Below are the electron affinity, ionisation energy and band gap of 21 films with (11-20) faces that contain nitrogen. None of these values is measured: each was calculated with PBE, using CP2K. Structural relaxation was done beforehand, with PBEsol.

| crystal | crystal structure | film | electron affinity (eV) | ionisation energy (eV) | band gap (eV) |
|---|---|---|---|---|---|
| YAlN2(11-20) | P3m1 | 3.4 Å | 1.9 | 3.7 | 1.779 |
| AlBN2(11-20) | P3m1 | 8.6 Å | 2.4 | 5.1 | 2.725 |
| Sc3AlN4(11-20) | R-3m | 6.2 Å | 2.5 | 3.6 | 1.101 |
| AlN(11-20) | P6_3/mmc | 9.9 Å | 2.6 | 4.8 | 2.154 |
| BN(11-20) | wurtzite | 7.6 Å | 2.6 | 6.6 | 3.991 |
| ScAlN2(11-20) | – | 8 Å, Al at the surface | 3.0 | 3.7 | 0.704 |
| MgSiN2(11-20) | P3m1 | 9.3 Å | 3.0 | 4.8 | 1.774 |
| ScAl2InN4(11-20) | P3m1 | 6.6 Å | 3.3 | 4.8 | 1.567 |
| ScInPN(11-20) | R3m | 7.5 Å | 3.7 | 5.0 | 1.318 |
| GaAlN2(11-20) | R3m | 7.8 Å | 3.7 | 5.6 | 1.963 |
| MgGeN2(11-20) | R-3m | 8.9 Å | 3.8 | 4.4 | 0.550 |
| ScInN2(11-20) | R-3m | 6.5 Å | 3.9 | 4.3 | 0.448 |
| Al3InN4(11-20) | P3m1 | 8.0 Å | 3.9 | 5.4 | 1.490 |
| Al2GaInN4(11-20) | P3m1 | 6.5 Å | 4.1 | 5.6 | 1.476 |
| ZnSiN2(11-20) | R3m | 6.1 Å | 4.2 | 5.7 | 1.531 |
| Ga2AsN(11-20) | R3m | 5.4 Å | 4.5 | 4.9 | 0.367 |
| B2PN(11-20) | R3m | 8.7 Å | 4.6 | 4.8 | 0.236 |
| AlIn3N4(11-20) | P3m1 | 6.9 Å | 4.6 | 5.4 | 0.815 |
| ZnCdNF(11-20) | P3m1 | 6.8 Å | 4.7 | 4.9 | 0.171 |
| YNbSN2(11-20) | P-6m2 | 7.3 Å | 4.8 | 5.5 | 0.734 |
| InN(11-20) | wurtzite | 5.3 Å | 4.8 | 5.3 | 0.442 |

The band gap and the electron affinity broadly move in opposite directions. A crystal with a larger band gap will usually have a smaller electron affinity, though not always. Compare ZnSiN2(11-20) with ScAlN2(11-20): ZnSiN2(11-20) has the larger band gap (1.531 eV against 0.704 eV) but the larger electron affinity (4.2 eV against 3.0 eV). Comparing GaAlN2(11-20) with Sc3AlN4(11-20) gives another counter-example: the band gap of GaAlN2(11-20) is 1.963 eV and that of Sc3AlN4(11-20) is 1.101 eV, so GaAlN2(11-20) has the larger band gap, but its electron affinity is larger, at 3.7 eV against 2.5 eV. For the 10 crystals that contain aluminium, the mean electron affinity comes to 3.2 eV. For all other crystals it is 4.1 eV.